The band gap and volume per atom given here for 11 crystals of two elements are calculated values, obtained with AM05 in SIESTA 5.4.2. The mean atomic mass is not a result of the calculations but follows from the chemical formula. The band gaps given by AM05 tend to be smaller than measured ones.

```
crystal           band gap (eV)  volume per atom (Å³)  mean atomic mass (u)
Ag2Se (Pn-3m)               1.5                30.930                  98.2
SiGe (P1)                   0.0                19.357                  50.4
ZrS (WC type)               0.0                17.300                  61.6
AgRu (P4/mmm)               0.0                14.960                 104.5
TiRh (R-3m)                 0.0                14.829                  75.4
PdPt3 (Cmmm)                0.0                14.718                 172.9
InF3 (R-3c)                 3.8                14.205                  43.0
ZrO2 (P2_1/c)               3.5                11.711                  41.1
SiC (R-3m)                  0.3                11.052                  20.0
CO2 (P6_222)                6.0                 8.162                  14.7
BN (zinc blende)            4.4                 5.899                  12.4
```

In most cases, the band gap is smaller where the mean atomic mass is higher. An exception is formed by Ag2Se and SiGe: Ag2Se has the higher mean atomic mass (98.2 u against 50.4 u), yet its band gap is larger (1.5 eV against 0.0 eV).